Change in volume per atom, distance to the site's neighbours and gap between filled and empty levels calculated for germanium-doped crystals that contain carbon

For 6 germanium-doped crystals that contain carbon, the change in volume per atom, distance to the site's neighbours and gap between filled and empty levels were calculated with PBEsol, using Quantum ESPRESSO 7.5. The results are given in the table below.

```
crystal,crystal structure,defect,change in volume (%),mean distance to neighbours (Å),gap between filled and empty levels (eV)
SnC,zinc blende,"Ge-doped, cell of 32 atoms",3.909,2.4694,0.286
SiC,wurtzite,"Ge-doped, cell of 36 atoms",4.479,2.1841,1.508
SiPbC2,P3m1,"Ge-doped, cell of 48 atoms",0.548,2.0691,0.000
Si4SnC5,P3m1,"Ge-doped, cell of 30 atoms",0.912,1.9963,0.809
SiCO4,P1,"Ge-doped, cell of 24 atoms",5.675,1.7527,5.145
LiHC2O2,P-1,"Ge-doped, cell of 36 atoms",4.799,1.5255,1.727
```

The gap between filled and empty levels and the change in volume per atom mostly move in the same direction. A crystal with a larger gap between filled and empty levels usually also has a larger change in volume per atom. One exception: Ge-doped Si4SnC5 has a larger gap between filled and empty levels than Ge-doped SnC (0.809 eV against 0.286 eV), while the change in volume per atom of Ge-doped Si4SnC5 is smaller (0.912 % against 3.909 %). The largest gap between filled and empty levels in the table belongs to Ge-doped SiCO4 (5.145 eV), and the smallest belongs to Ge-doped SiPbC2 (0.000 eV).